# Results for crystals of space group P-4m2: elastic constant C13, elastic constant C33 and density

This table contains calculated values of elastic constant C13, elastic constant C33 and density for 13 crystals of space group P-4m2. The calculations used MACE-MPA-0 and were carried out in MACE. The mean atomic mass follows from the chemical formula and is therefore not an output of the calculations.

| crystal | C13 (GPa) | C33 (GPa) | mean atomic mass (u) | density (g/cm³) |
|---|---|---|---|---|
| Al2Ga3InN6 | 128 | 231.7 | 38 | 5.350 |
| NbVO4 | 89 | 298.2 | 35 | 5.605 |
| GaBP2 | 79 | 179.7 | 36 | 3.797 |
| InBP2 | 76 | 140.7 | 47 | 4.327 |
| GaAlP2 | 69 | 124.1 | 40 | 3.163 |
| AlBP2 | 65 | 165.5 | 25 | 2.626 |
| Al2GaIn3As6 | 52 | 82.0 | 76 | 4.797 |
| La2MoSbS2 | 45 | 132.0 | 93 | 6.213 |
| Al4Bi2SbAs | 42 | 73.8 | 90 | 5.049 |
| ScInCdC2 | 42 | 182.8 | 59 | 5.619 |
| AlIn2AuSb4 | 39 | 53.3 | 118 | 5.942 |
| Li2VSe2 | 19 | 45.0 | 45 | 3.462 |
| Ca4Te3Se | 17 | 8.4 | 78 | 3.426 |

Of all entries, NbVO4 has the highest elastic constant C33, 298.2 GPa, and Ca4Te3Se the lowest, 8.4 GPa. The data show a tendency for a higher elastic constant C33 to go with a higher elastic constant C13. ScInCdC2 and GaAlP2 deviate from this tendency. ScInCdC2 has the higher elastic constant C33 of the two (182.8 GPa against 124.1 GPa), yet its elastic constant C13 is lower than that of GaAlP2 (42 GPa against 69 GPa). In the series AlBP2 165.5 GPa, GaBP2 179.7 GPa, InBP2 140.7 GPa, one element is replaced by the next one down its group at each step. The elastic constant C33 does not change monotonically along it.